**Results for crystals of four elements: density and mean nearest-neighbour distance**

For 10 crystals of four elements, the table reports the density and mean nearest-neighbour distance as calculated with MACE-MPA-0+D3(BJ) in MACE. The mean atomic mass listed here derives from the formula and needs no calculation.

| crystal | structure | density (g/cm³) | mean nearest-neighbour distance (Å) | mean atomic mass (u) |
|---|---|---|---|---|
| Y2Sc2AlN5 | R-3m | 5.103 | 2.253 | 36.5 |
| K5NaSb2O8 | P2 | 3.811 | 2.215 | 36.9 |
| BaBrClO6 | Cc | 3.597 | 1.725 | 38.7 |
| LaScNb2O8 | C2 | 5.487 | 1.975 | 41.5 |
| BaSrTi2O6 | I4mm | 5.515 | 2.089 | 41.7 |
| CaTaSbO6 | F-43m | 5.969 | 2.058 | 48.8 |
| AlGaAsP | P-4m2 | 3.923 | 2.396 | 50.7 |
| ZnCd2SnO4 | Pm | 6.540 | 2.070 | 59.1 |
| MgZn3Hg2O6 | C2 | 7.188 | 2.033 | 59.8 |
| AlGaSbAs | P3m1 | 4.771 | 2.502 | 73.3 |

AlGaSbAs shows the largest mean nearest-neighbour distance in the table, at 2.502 Å, while BaBrClO6 shows the smallest mean nearest-neighbour distance, at 1.725 Å. No clear pattern connects the densities in this table with the mean nearest-neighbour distances. These calculations say nothing about whether every crystal listed here can be made, and some are known only on paper.